# The density of states near the Fermi level, work function and energy above the bulk of sheets that contain titanium

Here we compare 9 sheets that contain titanium. For each, the table gives the density of states near the Fermi level, work function and energy above the bulk. These were calculated with rVV10, using the unnamed code.

```
crystal            form  DOS within 0.2 eV of the Fermi level (states/eV per atom)  work function (eV)  energy above the bulk (J/m²)
Ti2Te2C    single layer                                                        1.0                4.66                         0.462
Ti2PbBiO6  single layer                                                        0.7                2.38                         0.641
TiNbSe     single layer                                                        0.7                4.50                         0.564
TiClO      single layer                                                        0.6                5.29                         0.287
Ti2TaSe6   single layer                                                        0.5                5.15                         0.446
Zr2TiTe6   single layer                                                        0.4                5.00                         0.450
TiSnSe4        4 layers                                                        0.3                5.85                         0.420
HfTi2Se6       2 layers                                                        0.3                5.43                         0.441
HfTiSe4        3 layers                                                        0.2                5.47                         0.432
```

The work function and the energy above the bulk tend to move in opposite directions. A larger work function mostly comes with a lower energy above the bulk. One exception is HfTiSe4 against TiClO. HfTiSe4 has the larger work function (5.47 eV against 5.29 eV). Yet its energy above the bulk is higher: 0.432 J/m² against 0.287 J/m². The mean work function is 5.28 eV for the 5 crystals that contain selenium. It is 4.33 eV for the others. The range of the work function runs from 2.38 eV for Ti2PbBiO6 to 5.85 eV for TiSnSe4.